**Computed effective electron mass and minimum direct gap in crystals that contain tin**

The effective electron mass and minimum direct gap shown below were computed for 11 crystals that contain tin using PBEsol+D3 in SIESTA 5.4.2. Before these calculations, the crystal structures had been relaxed with PBEsol. The mean atomic mass simply reflects the formula of each crystal and is not a calculated result.

| crystal | mean atomic mass (u) | electron mass (mₑ) | minimum direct gap (eV) |
|---|---|---|---|
| Sn2CO6 (C222) | 38.4 | 0.40 | 1.6 |
| Si6SnC7 (R3m) | 26.5 | 0.40 | 2.1 |
| Sr2SnO4 (I4/mmm) | 51.1 | 0.35 | 3.0 |
| Si2GeSnO8 (Cmm2) | 31.3 | 0.31 | 2.2 |
| Na2ZnSnO4 (C2/m) | 36.8 | 0.30 | 1.7 |
| SiGe2SnO8 (Immm) | 35.0 | 0.25 | 1.7 |
| MgCdSn2O6 (R3) | 47.0 | 0.22 | 1.8 |
| SiGeSn2O8 (I-4) | 38.8 | 0.20 | 1.4 |
| Cs2Sn2Br3Cl3 (P-4m2) | 84.9 | 0.09 | 0.4 |
| Sn3N4 (Fd-3m) | 58.9 | 0.08 | 0.5 |
| Sn5PbC6 (P3m1) | 72.7 | 0.07 | 0.6 |

In most cases, a crystal with a larger effective electron mass than another also has a larger minimum direct gap. Among the departures from this tendency is Sn2CO6. Its effective electron mass of 0.40 mₑ exceeds the 0.22 mₑ of MgCdSn2O6, whereas its minimum direct gap (1.6 eV) is smaller than the 1.8 eV found for MgCdSn2O6. Likewise, Cs2Sn2Br3Cl3 has a larger effective electron mass than Sn5PbC6 (0.09 mₑ and 0.07 mₑ, respectively), but the minimum direct gap of Cs2Sn2Br3Cl3 is smaller: 0.4 eV, compared with 0.6 eV for Sn5PbC6. Averaged over the 7 crystals that contain oxygen, the minimum direct gap is 1.9 eV, while the remaining crystals average 0.9 eV. Among these crystals, Sr2SnO4 has the largest minimum direct gap, at 3.0 eV, while Cs2Sn2Br3Cl3 has the smallest, at 0.4 eV.